# Substitution energy, change in volume per atom and distance to the site's neighbours calculated for manganese-doped crystals

The following table contains substitution energy, change in volume per atom and distance to the site's neighbours for 15 manganese-doped crystals. The values were calculated with UPET 0.3.1 at the PET-OMat-S level.

| crystal | crystal structure | defect | substitution energy (eV) | change in volume (%) | mean distance to neighbours (Å) |
|---|---|---|---|---|---|
| ZrTi2N3 | P-3m1 | Mn-doped, cell of 24 atoms | 3.262 | 0.843 | 2.22 |
| BaAl9Fe2 | P6/mmm | Mn-doped, cell of 24 atoms | 0.648 | 0.780 | 2.49 |
| CoNi2Si6 | P-3m1 | Mn-doped, cell of 36 atoms | 1.002 | 0.514 | 2.32 |
| AlCoCu2 | P4mm | Mn-doped, cell of 32 atoms | −0.130 | 0.496 | 2.67 |
| FePd3 | Cu3Au type | Mn-doped, cell of 32 atoms | −0.642 | 0.310 | 2.77 |
| SiGe | zinc blende | Mn-doped, cell of 54 atoms | 1.770 | 0.285 | 2.43 |
| V3Co | Pm-3n | Mn-doped, cell of 32 atoms | 0.046 | 0.133 | 2.59 |
| MgSe | zinc blende | Mn-doped, cell of 54 atoms | 1.663 | −0.226 | 2.55 |
| Al4CoNiRu2 | R-3m | Mn-doped, cell of 32 atoms | 1.202 | −0.428 | 2.53 |
| Ir | fcc | Mn-doped, cell of 27 atoms | −0.704 | −0.647 | 2.71 |
| WB2 | P6_3/mmc | Mn-doped, cell of 48 atoms | 0.135 | −0.765 | 2.32 |
| WSiGe | I4mm | Mn-doped, cell of 27 atoms | 0.320 | −0.998 | 2.65 |
| Nb3Ir | Pm-3n | Mn-doped, cell of 32 atoms | 0.772 | −1.031 | 2.97 |
| TiCo3 | Cu3Au type | Mn-doped, cell of 32 atoms | 1.172 | −1.104 | 2.46 |
| TaVC2 | I4_1/amd | Mn-doped, cell of 32 atoms | 1.889 | −1.446 | 2.12 |

- The substitution energy is mostly lower where the distance to the site's neighbours is larger.
- Against this trend, the substitution energy of Mn-doped MgSe (1.663 eV) is higher than that of Mn-doped WB2 (0.135 eV), even though the distance to the site's neighbours of Mn-doped MgSe (2.55 Å) is larger than that of Mn-doped WB2 (2.32 Å).
- For Mn-doped Nb3Ir relative to Mn-doped V3Co, too, the tendency is not observed. With 2.97 Å against 2.59 Å, the distance to the site's neighbours of Mn-doped Nb3Ir is larger, whereas its substitution energy of 0.772 eV is higher than the value of 0.046 eV found for Mn-doped V3Co.

For the defect energies, neutral defects and exchange of atoms with the pure elements are assumed.